# Numerical results for crystals of two elements: minimum direct gaps

Calculations with PBE+D2 in Quantum ESPRESSO gave the minimum direct gaps of 18 crystals of two elements, which the table reports. The crystal structures were relaxed beforehand with PBEsol. The mean atomic mass follows from the chemical formula and is not a result of the calculations.

```
crystal    structure  minimum direct gap (eV)  mean atomic mass (u)
CaF2        fluorite                    7.666                 26.02
SiO2          P3_221                    6.128                 20.03
SiO2        P4_32_12                    5.617                 20.03
ZnS              R3m                    2.242                 48.72
ZnS      zinc blende                    2.219                 48.72
Ge3N4          I-43d                    1.810                 39.13
AlAs        wurtzite                    1.758                 50.95
SiGe     zinc blende                    1.561                 50.36
Nb2O5         I4/mmm                    1.074                 37.97
AlSb        wurtzite                    1.011                 74.37
RuP2            Pnnm                    0.987                 54.34
CdTe        wurtzite                    0.816                120.00
SiGe              Cm                    0.718                 50.36
Si7Ge5          P3m1                    0.512                 46.65
SiGe        wurtzite                    0.442                 50.36
SiGe            Imm2                    0.416                 50.36
RuSi           P2_13                    0.330                 64.58
SiGe7          P-43m                    0.302                 67.06
```

Of all entries, CaF2 has the largest minimum direct gap (7.666 eV) and SiGe7 the smallest minimum direct gap (0.302 eV). Ordering the crystals by mean atomic mass shows that the minimum direct gap is generally smaller where the mean atomic mass is higher. The tendency does not hold for AlAs compared with Si7Ge5. Although the mean atomic mass of AlAs is higher, at 50.95 u against 46.65 u, its minimum direct gap of 1.758 eV is larger than the 0.512 eV of Si7Ge5. Likewise, AlSb has a higher mean atomic mass than SiGe (Imm2) (74.37 u against 50.36 u) and still shows a larger minimum direct gap (1.011 eV against 0.416 eV).